For 11 crystals of three elements, we calculate the minimum direct gaps with WC, running the calculations in FLEUR, and collect the results in the table below. Before these calculations, PBE relaxes the crystal structures. Unlike the other columns, the mean atomic mass needs no calculation beyond the formula itself.

| crystal | structure | mean atomic mass (u) | minimum direct gap (eV) |
|---|---|---|---|
| MgHgTe2 | P6_3mc | 120.0 | 0.2 |
| Ba4Sb2O | I4/mmm | 115.5 | 0.6 |
| GaSbN2 | P3m1 | 54.9 | 0.7 |
| SnIBr | P4/nmm | 108.5 | 1.6 |
| AlAuO2 | P6_3/mmc | 64.0 | 1.8 |
| Ag4I3Cl | Pm-3m | 106.0 | 2.0 |
| PbClF | P4/nmm | 87.2 | 3.3 |
| CaCdF4 | P4/mmm | 38.1 | 4.1 |
| YScO3 | R3c | 36.4 | 4.5 |
| CaZrO3 | R-3 | 35.9 | 4.8 |
| BaClF | P4/nmm | 63.9 | 5.3 |

BaClF has the largest minimum direct gap in the table, 5.3 eV, while MgHgTe2 has the smallest, 0.2 eV. Sort the crystals by mean atomic mass, and their minimum direct gaps mostly run the other way. Compare Ag4I3Cl with GaSbN2. The mean atomic mass is higher for Ag4I3Cl, 106.0 u against 54.9 u, and still the minimum direct gap of Ag4I3Cl is larger: 2.0 eV against 0.7 eV. Among the crystals, 3 contain fluorine. Their mean minimum direct gap is 4.2 eV, against 2.0 eV for all the others. The mean atomic mass barely separates AlAuO2 (64.0 u) from BaClF (63.9 u). The minimum direct gap does, with 1.8 eV against 5.3 eV.